Below are 11 point defects in crystals that contain selenium. For each, the defect formation energy and gap between filled and empty levels were calculated. The calculations used PBE in GPAW.

| crystal | crystal structure | defect | defect formation energy (eV) | gap between filled and empty levels (eV) |
|---|---|---|---|---|
| Cd4SeS3 | P-43m | S-on-Se antisite, cell of 32 atoms | -0.1 | 0.9 |
| GeSeS | – | Se-on-S antisite, sheet, cell of 48 atoms | 0.0 | 0.1 |
| LaPd3Se4 | Pm-3n | Pd vacancy, cell of 31 atoms | 0.5 | 0.0 |
| GaSb3Te4Se2 | – | Te vacancy (site 1 of 4), sheet, cell of 19 atoms | 0.8 | 0.5 |
| Zn2Cd4Se3S3 | P3m1 | Zn interstitial, cell of 37 atoms | 1.7 | 0.3 |
| MgZnSeS | P3m1 | H interstitial, cell of 37 atoms | 1.8 | 0.0 |
| Zn3Cd3Se2S4 | P3m1 | Se vacancy (next to 3 Cd and 1 Zn), cell of 35 atoms | 2.0 | 1.1 |
| Ga2TeSe | – | Se-on-Ga antisite (next to 1 Ga and 3 Te), sheet, cell of 64 atoms | 2.2 | 0.0 |
| GaCuSe2 | I-42d | Ga vacancy, cell of 31 atoms | 2.3 | 0.0 |
| Zn2TeSe | P3m1 | Te vacancy (site 2 of 2), cell of 31 atoms | 2.8 | 0.8 |
| Sn4SeS7 | R3m | S-on-Sn antisite (next to 6 S), cell of 24 atoms | 3.0 | 1.0 |

Sorting by the defect formation energy does not sort the gap between filled and empty levels in any clear way. The mean gap between filled and empty levels is 0.8 eV for the 3 crystals that contain cadmium. It is 0.3 eV for the remaining ones. Each defect is neutral. Its energy assumes that atoms go to or come from the pure elements.